Here we look at 8 crystals that contain oxygen. Their minimum direct gaps were calculated in GPAW 26.7.0 with r2SCAN+D3(BJ), and the table below shows the results. All calculations start from structures that were relaxed with r2SCAN in a previous step. The column with the mean atomic mass is derived from the formula and does not come from the calculations.

```json
[
  {"crystal": "SiO2", "structure": "fluorite", "minimum direct gap (eV)": 2.66, "mean atomic mass (u)": 20.03},
  {"crystal": "SiO2", "structure": "Fd-3m", "minimum direct gap (eV)": 6.09, "mean atomic mass (u)": 20.03},
  {"crystal": "SiO2", "structure": "I-42d", "minimum direct gap (eV)": 6.58, "mean atomic mass (u)": 20.03},
  {"crystal": "Si3GeO8", "structure": "Fmm2", "minimum direct gap (eV)": 5.59, "mean atomic mass (u)": 23.74},
  {"crystal": "K2SrC2O6", "structure": "R-3m", "minimum direct gap (eV)": 4.53, "mean atomic mass (u)": 25.98},
  {"crystal": "NaSbO3", "structure": "Pnma", "minimum direct gap (eV)": 2.18, "mean atomic mass (u)": 38.55},
  {"crystal": "SnO2", "structure": "I-42d", "minimum direct gap (eV)": 2.97, "mean atomic mass (u)": 50.24},
  {"crystal": "CsHgAs3O6", "structure": "R3", "minimum direct gap (eV)": 2.31, "mean atomic mass (u)": 59.48}
]
```

- Crystals with a larger minimum direct gap tend to have a lower mean atomic mass.
- Contrary to this tendency, Si3GeO8 has a larger minimum direct gap than SiO2 (fluorite) (5.59 eV against 2.66 eV), while its mean atomic mass is higher (23.74 u against 20.03 u).
- If we split the table into the 4 crystals that contain silicon and the remaining ones, the mean minimum direct gap is 5.23 eV for the first group and 3.00 eV for the second.
- The minimum direct gap ranges from 2.18 eV for NaSbO3 up to 6.58 eV for SiO2 (I-42d).